Listed here are 6 crystals that contain silicon together with their effective hole mass and effective electron mass, which were obtained from revPBE+D3(BJ) calculations in CP2K 2026.2. Structural relaxation had been carried out separately with PBEsol, prior to the calculations reported here. No calculation is involved in the mean atomic mass, which follows from the composition given by the formula.

```
crystal          mean atomic mass (u)  hole mass (mₑ)  electron mass (mₑ)
Si3SnO8 (C2)                     27.6            3.55                0.82
Si2As3PO14 (P1)                  26.8            2.46                0.52
SiGeO4 (I4_1md)                  27.5            1.34                0.33
Zn2SiGeN4 (Pc)                   35.9            1.08                0.27
SrSiN2 (Cmce)                    35.9            0.89                0.44
Ba3SrSi4N8 (Cm)                  45.3            0.81                1.03
```

For these entries, knowing the effective electron mass does not allow the mean atomic mass to be judged in any clear way. With 1.03 mₑ, Ba3SrSi4N8 shows the largest effective electron mass in the table, while the smallest effective electron mass, 0.27 mₑ, belongs to Zn2SiGeN4.